### Fermi velocities of crystals that contain sulfur

The following table gives calculated Fermi velocities for 9 crystals that contain sulfur. The calculations used PBEsol and were carried out in VASP. Do not count the mean atomic mass among the computed results. It is fixed by the formula.

| crystal | mean Fermi velocity (×10⁵ m/s) | mean atomic mass (u) |
|---|---|---|
| PtGeTeS (R3m) | 8.41 | 106.84 |
| AuSbS2 (R3m) | 4.42 | 95.71 |
| MnCdSeS (R3m) | 3.16 | 69.59 |
| CrNiTeS (P3m1) | 3.05 | 67.59 |
| CeTiS2 (R-3m) | 2.15 | 63.03 |
| CuSbS2 (R3m) | 4.81 | 62.36 |
| GaCuSeS (P3m1) | 2.44 | 61.08 |
| Mn2SeS (P3m1) | 1.73 | 55.23 |
| CuPS2 (R3m) | 2.70 | 39.66 |

Sorting by mean atomic mass and by Fermi velocity gives broadly similar orders, since crystals with a higher mean atomic mass tend to have a higher Fermi velocity. When MnCdSeS and CuSbS2 are compared, the tendency is reversed: MnCdSeS has the higher mean atomic mass, 69.59 u against 62.36 u, yet its Fermi velocity is lower, 3.16 ×10⁵ m/s against 4.81 ×10⁵ m/s. Of the crystals listed, PtGeTeS has the highest Fermi velocity (8.41 ×10⁵ m/s) and Mn2SeS has the lowest Fermi velocity (1.73 ×10⁵ m/s).